Calculated elastic constant C33, maximum zone-centre phonon frequency without LO shift and shear modulus of crystals of space group P6_3/mmc

In a series of SevenNet 0.13.0 calculations with SevenNet-0, the elastic constant C33, maximum zone-centre phonon frequency without LO shift and shear modulus were determined for 15 crystals of space group P6_3/mmc, and the table summarizes the outcome.

| crystal | C33 (GPa) | max. phonon at Γ, no LO shift (cm⁻¹) | shear modulus (GPa) |
|---|---|---|---|
| LiTaTe2 | 73.90 | 226.00 | 18.5 |
| ScZn4InO7 | 210.26 | 640.37 | 44.2 |
| ZrW3C2 | 325.10 | 534.20 | 42.2 |
| Nb3Al3C5 | 290.94 | 769.69 | 99.7 |
| TaB2 | 579.99 | 826.28 | 128.1 |
| ScAlCd4O7 | 207.59 | 601.89 | 25.1 |
| GaInSe3 | 69.84 | 237.40 | 12.4 |
| Ni2AuSn3 | 153.81 | 199.88 | 22.9 |
| Zr2TeC | 268.83 | 371.35 | 66.2 |
| Ni2Mo | 366.76 | 402.31 | 68.6 |
| ZrNi2Sb | 211.06 | 172.82 | 31.5 |
| AlInTe3 | 69.31 | 287.67 | 4.5 |
| Zr2TiC | 129.81 | 536.20 | 29.3 |
| Pb3BPO3 | 71.55 | 1136.43 | 20.6 |
| Zr2CO | 346.11 | 530.48 | 74.3 |

Of all the crystals listed, TaB2 shows the highest elastic constant C33 (579.99 GPa) and AlInTe3 the lowest (69.31 GPa). On the whole, the shear modulus is higher where the elastic constant C33 is higher, even if not every pair of crystals follows this pattern. Not all crystals follow the trend, as ZrW3C2 and Zr2TeC show. The elastic constant C33 is higher for ZrW3C2 (325.10 GPa versus 268.83 GPa), but the shear modulus of ZrW3C2, 42.2 GPa, is lower than that of Zr2TeC, 66.2 GPa. Splitting the table into the 3 crystals that contain indium and the rest, we obtain mean elastic constant C33 values of 116.47 GPa and 252.12 GPa, respectively.